**Computed Fermi velocity and density of states near the Fermi level of crystals that contain copper**

The table lists Fermi velocity and density of states near the Fermi level for 14 crystals that contain copper. I calculated every value with SCAN, running GPAW. For the geometries, I used structures relaxed with r2SCAN.

| crystal | structure | mean Fermi velocity (×10⁵ m/s) | DOS within 0.2 eV of the Fermi level (states/eV per atom) |
|---|---|---|---|
| Cu2AgSn | Heusler | 12.832 | 0.209 |
| AlCu3 | Fm-3m | 12.245 | 0.255 |
| Al2Cu | P4/mmm | 10.762 | 0.275 |
| Cu3Ag | C2/m | 10.618 | 0.282 |
| AlCu | R-3m | 8.963 | 0.331 |
| Al2Cu | I4/mmm | 11.746 | 0.340 |
| MgCuPI | Pmm2 | 3.318 | 0.455 |
| CuSe | rock salt | 8.413 | 0.506 |
| TiTaCuRu | P4mm | 2.683 | 0.554 |
| TiCu | P4/nmm | 3.903 | 0.580 |
| LaCu2 | P6/mmm | 5.723 | 0.586 |
| CuPtMo2 | P4mm | 3.169 | 0.630 |
| CuRuMo2 | P4mm | 2.767 | 0.894 |
| TiCu | WC type | 2.888 | 1.109 |

Broadly speaking, a crystal with a higher density of states near the Fermi level has a lower Fermi velocity, but the pattern is not strict. Against this, CuPtMo2 has a higher density of states near the Fermi level than TiTaCuRu (0.630 states/eV per atom against 0.554 states/eV per atom), while its Fermi velocity is higher: 3.169 ×10⁵ m/s against 2.683 ×10⁵ m/s.